### Calculated band gaps for crystals of space group P4mm that contain oxygen

This table lists the band gaps of 12 crystals of space group P4mm that contain oxygen, as calculated with LDA in FLEUR. All calculations start from structures relaxed with PBE+D3(BJ). No calculation is involved in the mean atomic mass, which is taken from the formula.

```
crystal    band gap (eV)  mean atomic mass (u)
As2IBrO2            0.27                 64.77
InAuO2              0.00                 85.95
GaAuO2              0.00                 74.67
LiSbO2              1.29                 40.17
LuScI2O2            1.97                 84.29
MgSnO2              1.45                 43.75
Bi2IBrO2            1.44                109.46
ZrPbBr2O2           1.81                 81.70
LuScBr2O2           3.31                 68.62
GaHgO2              0.00                 75.58
ZnSnO2              1.43                 54.02
Sb2IBrO2            1.13                 80.39
```

Mean atomic mass shows no clear dependence on band gap here. The band gap of Bi2IBrO2 is 1.44 eV, close to the 1.43 eV of ZnSnO2, yet the mean atomic mass is 109.46 u against 54.02 u.

As is usual for LDA, the band gaps here are likely smaller than measured ones.